Exercise: comparing density and volume per atom across crystals of space group I4_1/a

Let us work through a set of 8 crystals of space group I4_1/a. Their density and volume per atom were calculated with SevenNet at the SevenNet-0 level and are listed below. Unlike the other columns, the mean atomic mass was not calculated with the method above but worked out from the formula.

```
crystal	density (g/cm³)	volume per atom (Å³)	mean atomic mass (u)
WPbO4	7.99	15.8	75.8
HfNbO4	8.25	11.3	55.9
MgMn2O4	4.17	11.3	28.3
TiGeO4	5.16	9.9	30.7
RbReO4	4.62	20.1	55.9
CaMoO4	4.08	13.6	33.3
BiAsO4	7.35	13.1	58.0
Li4HN	1.21	9.8	7.1
```

Of all the crystals listed, RbReO4 has the largest volume per atom, 20.1 Å³, while Li4HN has the smallest, 9.8 Å³. There is a clear tendency here: where the volume per atom is larger, the mean atomic mass is usually higher too. Compare RbReO4 and BiAsO4. RbReO4 has the larger volume per atom, 20.1 Å³ against 13.1 Å³. But its mean atomic mass, 55.9 u, is lower than the 58.0 u of BiAsO4.